### Calculated values of maximum atomic spin moment, surface energy and work function across films with (110) faces

This table collects the calculated maximum atomic spin moment, surface energy and work function of 9 films with (110) faces. GPAW serves for all calculations, which use PBEsol.

| crystal | crystal structure | film | max. spin moment of an atom (μB) | surface energy (J/m²) | work function (eV) |
|---|---|---|---|---|---|
| MnRh2Ge(110) | Heusler | 4.3 Å | 3.712 | 1.69 | 4.709 |
| CoNiPd2(110) | Pmm2 | 6.4 Å | 2.011 | 1.86 | 5.176 |
| NiCu(110) | P4/mmm | 5.3 Å | 0.788 | 2.25 | 4.947 |
| NiPt(110) | P4/mmm | 9.5 Å | 0.797 | 2.43 | 5.421 |
| CrRu2Si(110) | Heusler | 4.1 Å | 2.004 | 2.54 | 4.736 |
| Ni(110) | fcc | 12.2 Å | 0.793 | 2.71 | 4.651 |
| FeNi(110) | P4/mmm | 8.7 Å | 2.871 | 2.76 | 4.724 |
| CoNi(110) | P4/mmm | 5.1 Å | 1.906 | 2.86 | 4.927 |
| Co(110) | fcc | 8.6 Å | 1.847 | 2.90 | 4.570 |

Across the table, the surface energy gives no clear indication of the maximum atomic spin moment. Averaged over the 6 crystals that contain nickel, the maximum atomic spin moment is 1.528 μB. The other crystals give a mean of 2.521 μB.